Table of Young's modulus, density and Poisson's ratio for crystals that contain copper

The table lists the Young's modulus, density and Poisson's ratio of 11 crystals that contain copper. All values were calculated with SevenNet-l3i5 in SevenNet 0.13.0.

```
crystal    structure  Young's modulus (GPa)  density (g/cm³)  Poisson's ratio
CuAgCl2       P4/mmm                   19.9             5.07           0.4358
ZnCdCu2O4         Pm                   43.4             5.83           0.4305
ZrAlCu2      Heusler                   78.5             6.69           0.4024
CuBiO2          P4mm                   33.1             8.57           0.3873
ZnCuS2          P3m1                   52.8             4.22           0.3846
GaCuS2      P6_3/mmc                   47.5             4.12           0.3809
CoCu7          P-6m2                  142.6             8.89           0.3715
Y3GaCu4O8       C2/m                   91.2             5.12           0.3672
AlCu2Ir         Cmmm                  160.7            10.73           0.3554
CoCuAgIr        P3m1                  166.3            12.56           0.3415
Co6Cu           R-3m                  187.9             8.94           0.2993
```

Where the Young's modulus is higher, the Poisson's ratio is mostly lower. An exception appears with ZrAlCu2 and GaCuS2. With 78.5 GPa, ZrAlCu2 has the higher Young's modulus, while GaCuS2 has 47.5 GPa. The Poisson's ratio of ZrAlCu2, 0.4024, is higher than the 0.3809 of GaCuS2. The 3 crystals that contain cobalt have a mean Poisson's ratio of 0.3374. The others have a mean of 0.3930.